Calculations with PET-OMat-S in UPET provided the surface energy and mean nearest-neighbour distance of 8 films with (111) faces that contain nickel, which are summarized in the table below.

| crystal | crystal structure | film | surface energy (J/m²) | mean nearest-neighbour distance (Å) |
|---|---|---|---|---|
| NiAs2(111) | fluorite | 10.2 Å | 0.50 | 2.50 |
| NiSi2(111) | fluorite | 9.3 Å | 1.12 | 2.33 |
| Ti2Ni(111) | antifluorite | 16.7 Å | 1.26 | 2.51 |
| InNi3(111) | Cu3Au type | 8.6 Å | 1.28 | 2.55 |
| Ni3Cu(111) | Cu3Au type | 6.0 Å | 1.91 | 2.47 |
| Ni(111) | fcc | 8.0 Å | 2.05 | 2.46 |
| FeNi3(111) | Cu3Au type | 8.1 Å | 2.09 | 2.45 |
| NiW3(111) | Cu3Au type | 4.5 Å | 2.70 | 2.62 |

Comparing the surface energy with the mean nearest-neighbour distance across the table reveals no consistent pattern. The surface energy ranges from 0.50 J/m² for NiAs2(111) to 2.70 J/m² for NiW3(111).